### Table of calculated volume per atom, formation energy and density for crystals of space group P-6m2

The volume per atom, formation energy and density reported here for 12 crystals of space group P-6m2 are calculated values. They were obtained with VASP, using rev-vdW-DF2.

| crystal | volume per atom (Å³) | formation energy (eV/atom) | density (g/cm³) |
|---|---|---|---|
| In3B3PN5 | 14.42 | 0.8448 | 4.59 |
| GaInAsI | 34.93 | -0.2104 | 4.59 |
| MoSnSe4 | 22.96 | -0.2819 | 6.39 |
| NbReTe2S2 | 22.00 | -0.3401 | 7.53 |
| In2TeSe | 33.16 | -0.3676 | 5.46 |
| MoSbF | 18.57 | -0.4444 | 7.05 |
| NbSnS4 | 20.65 | -0.6866 | 4.56 |
| Nb3ReS8 | 18.86 | -1.0192 | 5.29 |
| Nb2WS6 | 19.18 | -1.1109 | 5.41 |
| ZnGa2SnO6 | 11.79 | -1.5148 | 5.91 |
| ZnGa2GeO6 | 11.04 | -1.6437 | 5.62 |
| ZnGa2SiO6 | 10.67 | -1.9280 | 5.12 |

The formation energy is highest for In3B3PN5 (0.8448 eV/atom) and lowest for ZnGa2SiO6 (-1.9280 eV/atom). The formation energies and volumes per atom in the table are broadly correlated: crystals with a higher formation energy mostly show a larger volume per atom. Counter to this tendency, the volume per atom of In3B3PN5 (14.42 Å³) is smaller than that of In2TeSe (33.16 Å³), even though the formation energy of In3B3PN5 is higher (0.8448 eV/atom vs -0.3676 eV/atom). A mean formation energy of -1.6955 eV/atom is obtained for the 3 crystals that contain oxygen, compared with -0.4018 eV/atom for the rest. It should be kept in mind that these calculations give no indication of whether all of the crystals can be prepared. Some of them exist only on paper.